**Results for defect formation energy, outward shift of the neighbours and maximum shift of a host atom of magnesium vacancies**

The table lists the defect formation energy, outward shift of the neighbours and maximum shift of a host atom of 11 magnesium vacancies, as calculated with PET-OMAD-S in UPET 0.3.1.

| crystal | crystal structure | defect | defect formation energy (eV) | mean outward shift of neighbours (Å) | max. shift of a host atom (Å) |
|---|---|---|---|---|---|
| Mg6SnAs | Amm2 | Mg vacancy (next to 10 Mg and 2 Sn), cell of 31 atoms | 0.224 | -0.1 | 0.96 |
| Mg5In | P-62m | Mg vacancy (next to 3 In and 9 Mg), cell of 35 atoms | 0.477 | 0.0 | 0.12 |
| Mg5Au | R32 | Mg vacancy (next to 2 Au and 10 Mg), cell of 23 atoms | 0.692 | 0.0 | 0.23 |
| Mg3Cu5 | C222 | Mg vacancy (next to 8 Cu and 4 Mg), cell of 31 atoms | 0.771 | -0.1 | 0.34 |
| MgAg | P3m1 | Mg vacancy (site 1 of 6), cell of 47 atoms | 0.953 | 0.0 | 0.05 |
| Li2Mg3Au | P-3m1 | Mg vacancy (8-fold site), cell of 35 atoms | 0.975 | -0.4 | 0.55 |
| LiMg2Pt | Heusler | Mg vacancy, cell of 31 atoms | 1.223 | -0.4 | 0.92 |
| MgAlB4 | Immm | Mg vacancy, cell of 23 atoms | 1.864 | 0.0 | 0.06 |
| Mg2SnPb3S6 | P3m1 | Mg vacancy (site 1 of 2), cell of 35 atoms | 3.031 | 0.2 | 0.26 |
| MgZnTe2 | P3m1 | Mg vacancy, cell of 35 atoms | 3.098 | -0.3 | 0.33 |
| Mg2ZnS3 | Immm | Mg vacancy, cell of 29 atoms | 4.571 | 0.1 | 0.16 |

- A tendency is seen for the outward shift of the neighbours to fall as the maximum shift of a host atom rises: a larger maximum shift of a host atom mostly goes with a smaller outward shift of the neighbours.
- One exception is given by the Mg vacancy in Mg2SnPb3S6, whose maximum shift of a host atom (0.26 Å) is larger than that of the Mg vacancy in MgAg (0.05 Å) while its outward shift of the neighbours (0.2 Å) is larger than that of the Mg vacancy in MgAg (0.0 Å).
- A further exception is found for the Mg vacancy in Mg6SnAs and the Mg vacancy in Li2Mg3Au: the maximum shift of a host atom of the Mg vacancy in Mg6SnAs is larger (0.96 Å against 0.55 Å), yet its outward shift of the neighbours is larger (-0.1 Å against -0.4 Å).
- The maximum shift of a host atom ranges from 0.05 Å for the Mg vacancy in MgAg to 0.96 Å for the Mg vacancy in Mg6SnAs.

The energies listed are those of neutral defects, with the atoms added or removed taken from or given to the pure elements.